Point defects in crystals that contain nitrogen: change in volume per atom and distance to the site's neighbours

The table below lists 11 point defects in crystals that contain nitrogen. For each crystal it gives the change in volume per atom and distance to the site's neighbours. All values were calculated with GFN1-xTB in tblite.

```
crystal,crystal structure,defect,change in volume (%),mean distance to neighbours (Å)
BN,Fmm2,"O-doped, cell of 24 atoms",-4.87,1.473
B3AsN2,Cm,"Be-doped, cell of 36 atoms",-0.02,1.617
B2PN,P3m1,25% Ge,2.86,1.980
Ti2N,I4_1/amd,"H-doped, cell of 30 atoms",-0.25,2.088
Ti3CN2,P-3m1,"Zr-doped, cell of 24 atoms",0.02,2.141
Ti8CN3,P-4m2,"O-doped, cell of 24 atoms",0.38,2.142
Ga3InN4,Amm2,"16.7% Pb, −0.5% biaxial strain in the (010) plane",3.55,2.200
Ti2CN,R-3m,25% Mo,2.32,2.239
Sc2Ga5InN8,P-42m,"Pb-doped, cell of 32 atoms",7.34,2.241
TiN,rock salt,"Bi-doped, cell of 32 atoms",3.08,2.330
In5As2P2N,R3m,12.5% Se,0.57,2.663
```

Now compare the distance to the site's neighbours with the change in volume per atom. Crystals with a larger distance to the site's neighbours mostly have a larger change in volume per atom as well. This is a tendency, not a strict rule. Here is one exception. The distance to the site's neighbours of In5As2P2N with 12.5% Se is 2.663 Å, and that of Ga3InN4 with 16.7% Pb is 2.200 Å. So In5As2P2N with 12.5% Se has the larger distance to the site's neighbours. But the change in volume per atom of In5As2P2N with 12.5% Se is smaller: 0.57 %, compared with 3.55 % for Ga3InN4 with 16.7% Pb. Let us start with the change in volume per atom. Pb-doped Sc2Ga5InN8 has the largest change in volume per atom in the table, at 7.34 %. O-doped BN has the smallest, at −4.87 %.